**A table of volume per atom, net spin moment per atom and formation energy for crystals of three elements**

This table brings together 9 crystals of three elements and their volume per atom, net spin moment per atom and formation energy. The numbers come from PBE+U calculations run in VASP. The mean atomic mass is included for reference and follows from the formula alone.

| crystal | structure | volume per atom (Å³) | net moment per atom (μB) | mean atomic mass (u) | formation energy (eV/atom) |
|---|---|---|---|---|---|
| Cs6Mn2O5 | P4_2/mnm | 27.7 | 0.0 | 75.95 | -1.468 |
| InNiF4 | Pbcn | 14.4 | 0.0 | 41.58 | -2.348 |
| Ba5Cr5O14 | C2/m | 14.7 | 0.0 | 48.78 | -2.663 |
| Co2SO5 | C2 | 12.9 | 0.0 | 28.74 | -1.608 |
| Rb3NiO3 | P2_1/c | 20.5 | 0.0 | 51.87 | -1.305 |
| GdGa2Fe4 | Pnnm | 15.2 | 0.1 | 74.30 | -0.199 |
| CrWO5 | P4/n | 13.0 | 0.3 | 45.12 | -1.939 |
| Fe4B6O15 | R3 | 11.5 | 0.4 | 21.13 | -2.361 |
| EuGaPt | Pnma | 21.8 | 2.4 | 138.92 | -0.847 |

On the whole, crystals with a higher mean atomic mass also have a higher formation energy, though not every pair follows this. Ba5Cr5O14 goes against this: its mean atomic mass is higher than that of Co2SO5 (48.78 u against 28.74 u), yet its formation energy is lower (-2.663 eV/atom against -1.608 eV/atom). The mean formation energy is -1.891 eV/atom among the 6 crystals that contain oxygen, compared with -1.131 eV/atom among the rest.